# Films with (11-20) faces that contain phosphorus: computed band gap, electron affinity and ionisation energy

The following table holds the band gap, electron affinity and ionisation energy of 9 films with (11-20) faces that contain phosphorus. All values come from calculations with r2SCAN in VASP. A relaxation with LDA precedes these calculations and fixes the structures.

| crystal | crystal structure | film | band gap (eV) | electron affinity (eV) | ionisation energy (eV) |
|---|---|---|---|---|---|
| In3AsP2(11-20) | P3m1 | 8.3 Å | 1.5 | 3.8 | 5.330 |
| AlInAsP(11-20) | R3m | 10.1 Å | 1.1 | 4.3 | 5.413 |
| NaSnP(11-20) | P6_3mc | 3.8 Å | 0.8 | 3.1 | 3.903 |
| Al2AsP(11-20) | P3m1 | 7.8 Å | 2.1 | 3.8 | 5.953 |
| AlGa4As3P2(11-20) | R3m | 7.8 Å | 1.3 | 4.1 | 5.403 |
| B3SbAsP(11-20) | P3m1 | 6.8 Å | 0.5 | 4.7 | 5.255 |
| Ba2PCl(11-20) | R-3m | 11.4 Å | 1.0 | 2.0 | 3.012 |
| Ga2In2As3P(11-20) | R3m | 4.1 Å | 1.9 | 3.6 | 5.472 |
| ZnCdPF(11-20) | P-6m2 | 8.1 Å | 1.5 | 3.8 | 5.319 |

Al2AsP(11-20) gives the largest band gap, 2.1 eV. At the other end, B3SbAsP(11-20) gives 0.5 eV. The ionisation energy and the band gap tend to move together: where the ionisation energy is higher, the band gap is usually larger too. A comparison of AlInAsP(11-20) and ZnCdPF(11-20) runs against this tendency. AlInAsP(11-20) has the higher ionisation energy of the two (5.413 eV against 5.319 eV), while its band gap (1.1 eV) is smaller than that of ZnCdPF(11-20) (1.5 eV). AlInAsP(11-20) and Ga2In2As3P(11-20) have nearly the same ionisation energy (5.413 eV and 5.472 eV), but clearly different values of the band gap (1.1 eV and 1.9 eV).